The table below lists the electron affinity, ionisation energy and band gap of 10 films that contain gallium, all calculated with RPBE in SIESTA. Before these calculations, the crystal structures were relaxed with PBE.

\begin{tabular}{lrrrrr}
\hline
crystal & crystal structure & film & electron affinity (eV) & ionisation energy (eV) & band gap (eV) \\
\hline
Ga2InAs3(100) & I-4m2 & 6.2 Å & 4.32 & 4.71 & 0.4 \\
Ga2In3As2P3(100) & Imm2 & 6.2 Å & 4.43 & 4.86 & 0.4 \\
ScAl3Ga2N6(010) & C2/m & 13.4 Å & 4.20 & 4.70 & 0.5 \\
AlGaPN(11-20) & P3m1 & 10.6 Å & 4.31 & 4.84 & 0.5 \\
AlGa4P5(100) & I-4m2 & 5.8 Å & 4.71 & 5.26 & 0.5 \\
GaAs(10-10) & wurtzite & 10.6 Å & 3.66 & 4.74 & 1.1 \\
Ga2AsP(11-20) & R3m & 8.0 Å & 3.68 & 4.97 & 1.3 \\
GaAlP2(11-20) & R3m & 7.8 Å & 4.01 & 5.43 & 1.4 \\
Ga2O3(11-20) & R-3 & 7.6 Å & 5.39 & 7.55 & 2.2 \\
LaGaO3(11-20) & R-3c & 5.6 Å & 2.50 & 5.49 & 3.0 \\
\hline
\end{tabular}

There is a general tendency for the ionisation energy to be higher in crystals whose band gap is larger. Counterexample: ScAl3Ga2N6(010), band gap 0.5 eV, ionisation energy 4.70 eV, against Ga2In3As2P3(100), band gap 0.4 eV, ionisation energy 4.86 eV. The band gap is larger for ScAl3Ga2N6(010), the ionisation energy lower.